Calculated bulk modulus, maximum zone-centre phonon frequency without LO shift and elastic constant C11 for 7 crystals of space group P-4m2 that contain nitrogen follow. Method: PBEsol, program: VASP 6.6.1.

| crystal | bulk modulus (GPa) | max. phonon at Γ, no LO shift (cm⁻¹) | C11 (GPa) |
|---|---|---|---|
| Co2IN | 105.23 | 605.9 | 149 |
| Ni2NCl | 108.69 | 729.3 | 177 |
| Pt2BrN | 138.45 | 700.5 | 185 |
| KTiCuN2 | 80.45 | 541.0 | 192 |
| GaIn3N4 | 145.47 | 603.0 | 247 |
| Co2NF | 163.35 | 919.5 | 251 |
| Sc2AlInN4 | 153.66 | 669.5 | 253 |

In most pairs of crystals, the one with the higher bulk modulus also has the higher elastic constant C11. An exception: Ni2NCl has a higher bulk modulus than KTiCuN2 (108.69 GPa, 80.45 GPa), while its elastic constant C11 of 177 GPa is lower than the 192 GPa of KTiCuN2. Co2NF has the highest bulk modulus, 163.35 GPa. KTiCuN2 has the lowest, 80.45 GPa.